# Crystals of space group P4mm that contain oxygen: formation energy and band gap

Table lists 13 crystals of space group P4mm that contain oxygen with formation energy and band gap, calculated with PBE in VASP. Mean atomic mass: taken from the formula, not computed.

<table>
<tr><th>crystal</th><th>formation energy (eV/atom)</th><th>band gap (eV)</th><th>mean atomic mass (u)</th></tr>
<tr><td>MgTiO3</td><td>−2.76</td><td>2.921</td><td>24.0</td></tr>
<tr><td>CaTiO3</td><td>−3.12</td><td>2.301</td><td>27.2</td></tr>
<tr><td>SrTiO3</td><td>−3.16</td><td>1.839</td><td>36.7</td></tr>
<tr><td>Ba2SrTi3O9</td><td>−3.12</td><td>1.791</td><td>43.3</td></tr>
<tr><td>K3Nb2BiO9</td><td>−2.04</td><td>0.000</td><td>43.7</td></tr>
<tr><td>BaCaZr2O6</td><td>−3.23</td><td>2.960</td><td>45.6</td></tr>
<tr><td>BaCaSn2O6</td><td>−2.13</td><td>0.651</td><td>51.1</td></tr>
<tr><td>CdCu2SnO4</td><td>−0.66</td><td>0.000</td><td>52.8</td></tr>
<tr><td>NbInAg2O5</td><td>−1.25</td><td>0.000</td><td>55.9</td></tr>
<tr><td>SrRu2PbO6</td><td>−1.36</td><td>0.000</td><td>59.3</td></tr>
<tr><td>Ti2Ge2TeO</td><td>−0.67</td><td>0.000</td><td>64.1</td></tr>
<tr><td>CuBiO2</td><td>−0.72</td><td>0.000</td><td>76.1</td></tr>
<tr><td>Hf2Ge2TeO</td><td>−0.86</td><td>0.000</td><td>107.6</td></tr>
</table>

The highest formation energy belongs to CdCu2SnO4 (−0.66 eV/atom) and the lowest to BaCaZr2O6 (−3.23 eV/atom). Crystals with a larger band gap mostly have a lower formation energy. Counterexample: band gap of MgTiO3 is larger than that of SrTiO3 (2.921 eV, 1.839 eV), yet the formation energy of MgTiO3 is higher (−2.76 eV/atom, −3.16 eV/atom). Group series MgTiO3 −2.76 eV/atom, CaTiO3 −3.12 eV/atom, SrTiO3 −3.16 eV/atom: formation energy goes down at each step. The 3 crystals that contain calcium average −2.83 eV/atom in formation energy. The others average −1.66 eV/atom.